We report calculated formation energy, volume per atom and density for 14 crystals of space group P2/m. Calculations used r2SCAN+rVV10 in VASP. The mean atomic mass column is obtained from composition alone, not from the calculations.

| crystal | formation energy (eV/atom) | mean atomic mass (u) | volume per atom (Å³) | density (g/cm³) |
|---|---|---|---|---|
| MoSnS4 | -0.566 | 57.15 | 20.9 | 4.545 |
| ScAgI4 | -1.282 | 110.07 | 35.1 | 5.204 |
| Sb4Se3S3 | -0.285 | 82.01 | 25.8 | 5.281 |
| YScAlInN4 | -1.365 | 41.46 | 11.7 | 5.909 |
| InCu7O4 | -0.514 | 51.97 | 13.9 | 6.189 |
| PtSnSe2S2 | -0.527 | 89.31 | 22.7 | 6.535 |
| TlCu7O4 | -0.514 | 59.43 | 14.2 | 6.937 |
| PtWS4 | -0.445 | 84.53 | 19.2 | 7.326 |
| Cu7AuO4 | -0.449 | 58.82 | 13.3 | 7.351 |
| NbPtSe4 | -0.571 | 100.64 | 22.7 | 7.370 |
| HfPdTe4 | -0.559 | 132.55 | 28.5 | 7.714 |
| HfPt2SnTe8 | -0.434 | 142.35 | 29.0 | 8.143 |
| PtWSe4 | -0.257 | 115.80 | 21.9 | 8.778 |
| TaW3 | -0.073 | 183.12 | 16.1 | 18.862 |

The density ranges from 4.545 g/cm³ for MoSnS4 to 18.862 g/cm³ for TaW3. In most cases the mean atomic mass is higher where the density is higher.

Compared with ScAgI4, Cu7AuO4 has a higher density (7.351 g/cm³ against 5.204 g/cm³), while its mean atomic mass is lower (58.82 u against 110.07 u). The lower density of ScAgI4, despite its heavier atoms, results from the larger volume they occupy: 35.1 Å³ per atom for ScAgI4 against 13.3 Å³ for Cu7AuO4. Since density is mean atomic mass divided by volume per atom, this accounts for the difference. Averaged over the 3 crystals that contain tungsten, the density is 11.655 g/cm³. The other crystals average 6.471 g/cm³.